Change in volume per atom and substitution energy of niobium-doped crystals

Calculations with SevenNet-l3i5 in SevenNet gave the change in volume per atom and substitution energy of 11 niobium-doped crystals shown in the table.

| crystal | crystal structure | defect | change in volume (%) | substitution energy (eV) |
|---|---|---|---|---|
| HfSiC2 | P3m1 | Nb-doped, cell of 48 atoms | −0.477 | 0.3 |
| HfTi7Si8 | Pm | Nb-doped, cell of 32 atoms | 0.210 | 0.4 |
| TiCr2 | cubic Laves | Nb-doped, cell of 24 atoms | 0.753 | 0.4 |
| Cu | fcc | Nb-doped, cell of 27 atoms | 2.159 | 0.6 |
| TiSiC2 | P3m1 | Nb-doped, cell of 48 atoms | 0.420 | 0.6 |
| TiPd3 | P6_3/mmc | Nb-doped, cell of 48 atoms | 0.256 | 1.0 |
| Hf2AgSb3 | P-4m2 | Nb-doped, cell of 24 atoms | −1.069 | 1.0 |
| ZrRuAs | P-62m | Nb-doped, cell of 27 atoms | −0.772 | 1.1 |
| Zr3SiGe2N8 | Imm2 | Nb-doped, cell of 28 atoms | −0.972 | 1.2 |
| YZrN2 | R-3m | Nb-doped, cell of 28 atoms | −0.812 | 1.6 |
| ZrO2 | P2_1/c | Nb-doped, cell of 24 atoms | −1.103 | 3.2 |

Among the crystals listed, substitution energy is highest for Nb-doped ZrO2 and lowest for Nb-doped HfSiC2, with 3.2 eV and 0.3 eV respectively. Substitution energy and change in volume per atom tend to move in opposite directions across the table.

Nb-doped Cu departs from the tendency relative to Nb-doped HfSiC2: substitution energy 0.6 eV against 0.3 eV, change in volume per atom 2.159 % against −0.477 %. Its change in volume per atom is thus larger although its substitution energy is higher. The tendency also fails for Nb-doped TiSiC2 relative to Nb-doped HfTi7Si8. With substitution energy values of 0.6 eV and 0.4 eV, Nb-doped TiSiC2 has the higher substitution energy, whereas its change in volume per atom of 0.420 % is larger than the value of 0.210 % for Nb-doped HfTi7Si8. The 4 crystals that contain zirconium have a mean substitution energy of 1.8 eV. For the others, the mean is 0.6 eV.

Defect energies are for neutral defects, with atoms exchanged with the pure elements.